Table of ionisation energy and minimum direct gap for films that contain aluminium

We calculated the ionisation energy and minimum direct gap of 6 films that contain aluminium. The method was r2SCAN+rVV10, and the program was the unnamed code. We did not relax the structures again. They had been relaxed with r2SCAN before.

| crystal | crystal structure | film | ionisation energy (eV) | minimum direct gap (eV) |
|---|---|---|---|---|
| Al2Ga2AsP3(010) | Cm | 9.8 Å | 5.681 | 1.5 |
| Al2GaIn2As5(11-20) | R3m | 6.2 Å | 5.404 | 0.9 |
| Al2In3As5(11-20) | R3m | 6.3 Å | 5.367 | 0.9 |
| AlInP2(11-20) | R3m | 6.0 Å | 5.699 | 0.9 |
| AlGaO3(010) | Cc | 11.2 Å | 7.400 | 3.7 |
| AlGa2InSb4(11-20) | R3m | 6.6 Å | 4.925 | 0.6 |

The minimum direct gap ranges from 0.6 eV for AlGa2InSb4(11-20) to 3.7 eV for AlGaO3(010). The ionisation energy and the minimum direct gap tend to rise together. A higher ionisation energy usually comes with a larger minimum direct gap. Among the departures from this tendency is AlInP2(11-20). Its ionisation energy of 5.699 eV exceeds the 5.681 eV of Al2Ga2AsP3(010), whereas its minimum direct gap (0.9 eV) is smaller than the 1.5 eV found for Al2Ga2AsP3(010).